## Calculated density, volume per atom and formation energy of crystals of four elements

For 9 crystals of four elements, the density, volume per atom and formation energy were obtained from PBEsol calculations carried out with Quantum ESPRESSO, and the results are collected in the following table. Unlike the other columns, the mean atomic mass is determined by the formula alone and was not calculated.

| crystal | density (g/cm³) | volume per atom (Å³) | formation energy (eV/atom) | mean atomic mass (u) |
|---|---|---|---|---|
| Zr4Hf3C2N5 (I4mm) | 9.9 | 11.9 | -1.70 | 71.03 |
| TiTaNbC3 (P-3m1) | 9.3 | 10.6 | -0.78 | 59.63 |
| NbTlPb2O6 (Amm2) | 8.8 | 15.3 | -1.56 | 80.77 |
| Ti2SnPb3O9 (P4mm) | 8.4 | 13.0 | -2.08 | 65.34 |
| YPd2B2C (I4/mmm) | 7.5 | 12.4 | -0.54 | 55.90 |
| Ba2YTaO6 (P4/mmm) | 7.1 | 14.9 | -3.22 | 64.05 |
| LaMg2TaO6 (C2/m) | 5.8 | 13.3 | -2.89 | 46.45 |
| LiIn2AgSe4 (I-4) | 5.2 | 26.5 | -0.60 | 82.54 |
| NaICl2O2 (Cmcm) | 3.3 | 21.5 | -0.85 | 42.13 |

The volume per atom ranges from 10.6 Å³ for TiTaNbC3 to 26.5 Å³ for LiIn2AgSe4. A higher density is usually accompanied by a smaller volume per atom in this table. Not every crystal fits. NbTlPb2O6 has a higher density than YPd2B2C (8.8 g/cm³ against 7.5 g/cm³), but a larger volume per atom (15.3 Å³ against 12.4 Å³). Because the atoms of NbTlPb2O6 weigh 80.77 u on average, compared with 55.90 u for YPd2B2C, NbTlPb2O6 is denser even though its volume per atom is larger. The 3 crystals that contain carbon have a mean volume per atom of 11.6 Å³, compared with 17.4 Å³ for the others.